Results for crystals that contain carbon: electron–phonon coupling constant, formation energy and phonon-limited resistivity at 300 K

We computed electron–phonon coupling constant, formation energy and phonon-limited resistivity at 300 K with PBEsol in the unnamed code for 9 crystals that contain carbon, and the table gives the results.

```json
[
  {"crystal": "Ta2WMoC4 (Pmm2)", "electron–phonon coupling λ": 0.96, "formation energy (eV/atom)": -0.240, "resistivity from phonons at 300 K (μΩ cm)": 57},
  {"crystal": "TiTa3C4 (Cmmm)", "electron–phonon coupling λ": 0.62, "formation energy (eV/atom)": -0.787, "resistivity from phonons at 300 K (μΩ cm)": 15},
  {"crystal": "Zr3HfCN3 (Pm-3m)", "electron–phonon coupling λ": 0.55, "formation energy (eV/atom)": -1.701, "resistivity from phonons at 300 K (μΩ cm)": 13},
  {"crystal": "NbWC (Pmn2_1)", "electron–phonon coupling λ": 0.43, "formation energy (eV/atom)": -0.377, "resistivity from phonons at 300 K (μΩ cm)": 18},
  {"crystal": "TaNbVC2 (R3m)", "electron–phonon coupling λ": 0.37, "formation energy (eV/atom)": -0.574, "resistivity from phonons at 300 K (μΩ cm)": 16},
  {"crystal": "NbW2CN2 (P-6m2)", "electron–phonon coupling λ": 0.33, "formation energy (eV/atom)": -0.696, "resistivity from phonons at 300 K (μΩ cm)": 15},
  {"crystal": "HfVMoC2 (R3m)", "electron–phonon coupling λ": 0.32, "formation energy (eV/atom)": -0.506, "resistivity from phonons at 300 K (μΩ cm)": 22},
  {"crystal": "W2SiC (P-6m2)", "electron–phonon coupling λ": 0.31, "formation energy (eV/atom)": -0.056, "resistivity from phonons at 300 K (μΩ cm)": 18},
  {"crystal": "ZrHf2C2N (P-3m1)", "electron–phonon coupling λ": 0.28, "formation energy (eV/atom)": -1.327, "resistivity from phonons at 300 K (μΩ cm)": 11}
]
```

On the whole, the phonon-limited resistivity at 300 K follows the formation energy: a crystal with a higher formation energy usually has a higher phonon-limited resistivity at 300 K. The tendency does not hold for W2SiC and HfVMoC2. The formation energy is -0.056 eV/atom for W2SiC and -0.506 eV/atom for HfVMoC2, while the phonon-limited resistivity at 300 K is 18 μΩ cm and 22 μΩ cm respectively, so the phonon-limited resistivity at 300 K of W2SiC is lower.